### Transverse speed of sound, longitudinal speed of sound and shear modulus across crystals that contain oxygen

The transverse speed of sound, longitudinal speed of sound and shear modulus of 13 crystals that contain oxygen were calculated with MACE-MPA-0+D3(BJ) in MACE and are gathered in the table that follows.

```
crystal      structure  transverse speed of sound (km/s)  longitudinal speed of sound (km/s)  shear modulus (GPa)
Li2TaNbO6           R3                             3.571                                 6.1                   76
Zn4SiGeO8          I-4                             2.813                                 6.0                   38
Ba2YbSbO6        Fm-3m                             2.748                                 4.9                   54
LuInSi2O7           C2                             3.428                                 6.5                   66
ZrGeO4          P4/nbm                             3.523                                 7.4                   74
LiHf2BiO6         C2/m                             1.828                                 3.0                   24
CaLiSiHO4         P2_1                             4.390                                 7.5                   52
Sc2InCu3O6        C2/m                             2.702                                 6.0                   37
ScAlGaInO6          Cm                             2.807                                 6.0                   39
HfSnO4          Pmn2_1                             3.427                                 6.4                   94
AlGa3O6             Cm                             3.817                                 7.2                   77
Y2ZrO5            C2/c                             3.338                                 6.6                   56
SrLi2TaNbO7     P4/mmm                             3.612                                 6.2                   73
```

The shear modulus ranges from 24 GPa for LiHf2BiO6 to 94 GPa for HfSnO4. There is a broad tendency for the shear modulus to follow the transverse speed of sound, so that a higher transverse speed of sound mostly comes with a higher shear modulus. Not every pair follows it, however. For CaLiSiHO4 the transverse speed of sound is 4.390 km/s and for HfSnO4 it is 3.427 km/s, so CaLiSiHO4 has the higher transverse speed of sound, but its shear modulus of 52 GPa is lower than the 94 GPa found for HfSnO4.

Not all of the crystals listed here are necessarily accessible in practice, since calculations of this kind do not settle that question, and some exist only on paper.